## Crystals that contain oxygen, with computed band gaps

For 9 crystals that contain oxygen, the band gaps were calculated with rev-vdW-DF2+U, using VASP, and the results are collected in the following table. The geometries were taken from an earlier relaxation carried out with r2SCAN. The mean atomic mass is not a result of the calculations but follows directly from the chemical formula.

```
crystal           band gap (eV)  mean atomic mass (u)
RuBiO3 (R3c)              0.000                  71.6
SnO2 (Pbcn)               1.370                  50.2
Sr4Fe4O11 (Cmmm)          0.000                  39.5
TiRuO3 (R3c)              0.727                  39.4
GeO2 (Pbcn)               2.114                  34.9
ZnSiO3 (Imm2)             2.887                  28.3
CrO2 (P4_2/mnm)           0.000                  28.0
TiO2 (Pbcn)               2.979                  26.6
MgSiO3 (Imm2)             4.782                  20.1
```

Crystals with a higher mean atomic mass are generally found to have a smaller band gap, although the trend is not followed in every case. The trend does not hold for SnO2 and CrO2: although SnO2 has the higher mean atomic mass of the two (50.2 u against 28.0 u), its band gap of 1.370 eV is larger than the 0.000 eV of CrO2. If ZnSiO3 is compared with CrO2, the values of mean atomic mass, 28.3 u and 28.0 u, are seen to be close, while those of band gap, 2.887 eV and 0.000 eV, are not.